Let's look at 11 crystals that contain tantalum. We use SIESTA 5.4.2 with LDA to calculate their mean nearest-neighbour distance and maximum zone-centre phonon frequency without LO shift, and the table sums them up.

| crystal | structure | mean nearest-neighbour distance (Å) | max. phonon at Γ, no LO shift (cm⁻¹) |
|---|---|---|---|
| Ta2C | CdI2 type | 2.17 | 682 |
| TaNbGe2 | P4/mmm | 2.59 | 276 |
| TaWSi2 | P-6m2 | 2.53 | 432 |
| TaO2 | CdI2 type | 2.05 | 600 |
| TaN | NiAs type | 2.18 | 694 |
| TaAsI | P-6m2 | 2.69 | 215 |
| TaCuIr2 | P4/mmm | 2.66 | 226 |
| Li3TaS4 | P-43m | 2.34 | 482 |
| TaCo2Ir | P4/mmm | 2.59 | 251 |
| Ba2TaPO6 | P4/mmm | 2.14 | 647 |
| TaNb3S8 | R3m | 2.44 | 393 |

If we scan the mean nearest-neighbour distance column, TaAsI comes out on top and TaO2 ends up at the bottom. The table shows a clear tendency. Crystals whose maximum zone-centre phonon frequency without LO shift is higher mostly have a mean nearest-neighbour distance that is smaller. Not every pair follows it. TaN has a maximum zone-centre phonon frequency without LO shift of 694 cm⁻¹ and TaO2 one of 600 cm⁻¹, but the mean nearest-neighbour distance of TaN is 2.18 Å, which is larger than the 2.05 Å of TaO2.